Calculations with r2SCAN in GPAW supplied the band gaps shown below for 7 crystals of space group P3m1 that contain arsenic. All structures used here had first been relaxed with PBE. The mean atomic mass requires no calculation beyond the formula itself.

```
crystal   band gap (eV)  mean atomic mass (u)
Al2AsP            2.076                    40
Al3SbAsP          0.882                    51
AlInAsP           1.136                    62
MgSnAs2           0.000                    73
In2AsP            0.319                    84
AlSb2As3          0.000                    83
Ga2AsP            1.153                    61
```

Crystals with a larger band gap tend to have a lower mean atomic mass, although the relation is not strict. One exception is In2AsP: its band gap of 0.319 eV is larger than the 0.000 eV of MgSnAs2, but its mean atomic mass, 84 u, is higher than that of MgSnAs2, 73 u. In the series Al2AsP 2.076 eV, Ga2AsP 1.153 eV, In2AsP 0.319 eV, only one element changes, moving down a group, and the band gap falls at each step.